Minimum direct gaps of crystals of space group Cm

What follows is a table of minimum direct gaps for 16 crystals of space group Cm, computed with G0W0@PBE in VASP 6.6.1. For the structures themselves, a prior relaxation with PBEsol was used. The column for mean atomic mass doesn't depend on the calculations at all, only on the formula.

```json
[
  {"crystal": "HfTi3O8", "minimum direct gap (eV)": 4.78, "mean atomic mass (u)": 37.5},
  {"crystal": "GaAlP2", "minimum direct gap (eV)": 2.38, "mean atomic mass (u)": 39.7},
  {"crystal": "BaSrTi2O6", "minimum direct gap (eV)": 3.91, "mean atomic mass (u)": 41.7},
  {"crystal": "Ga3InO6", "minimum direct gap (eV)": 3.62, "mean atomic mass (u)": 42.0},
  {"crystal": "Al4As3P", "minimum direct gap (eV)": 2.56, "mean atomic mass (u)": 45.5},
  {"crystal": "Rb2IBrO6", "minimum direct gap (eV)": 4.75, "mean atomic mass (u)": 47.4},
  {"crystal": "AlGaIn2N4", "minimum direct gap (eV)": 1.31, "mean atomic mass (u)": 47.8},
  {"crystal": "Al3SbAsP", "minimum direct gap (eV)": 1.53, "mean atomic mass (u)": 51.4},
  {"crystal": "Al4Ga2As5P", "minimum direct gap (eV)": 1.81, "mean atomic mass (u)": 54.4},
  {"crystal": "Ga3InP4", "minimum direct gap (eV)": 2.02, "mean atomic mass (u)": 56.0},
  {"crystal": "AlGaIn2P4", "minimum direct gap (eV)": 2.02, "mean atomic mass (u)": 56.3},
  {"crystal": "Ga2InP3", "minimum direct gap (eV)": 1.82, "mean atomic mass (u)": 57.9},
  {"crystal": "Ge2TeS", "minimum direct gap (eV)": 0.58, "mean atomic mass (u)": 76.2},
  {"crystal": "AlGaIn2As4", "minimum direct gap (eV)": 0.96, "mean atomic mass (u)": 78.3},
  {"crystal": "ZrTiPb2Se6", "minimum direct gap (eV)": 1.35, "mean atomic mass (u)": 102.7},
  {"crystal": "Ge2Bi2Te5", "minimum direct gap (eV)": 0.45, "mean atomic mass (u)": 133.5}
]
```

By and large, the minimum direct gap is smaller for crystals whose mean atomic mass is higher. An exception shows up with Rb2IBrO6, whose mean atomic mass of 47.4 u is higher than that of GaAlP2 (39.7 u). Its minimum direct gap, 4.75 eV, is nonetheless larger than the 2.38 eV of GaAlP2. The mean atomic mass of Rb2IBrO6 (47.4 u) is close to that of AlGaIn2N4 (47.8 u). Their minimum direct gap, however, is 4.75 eV and 1.31 eV respectively.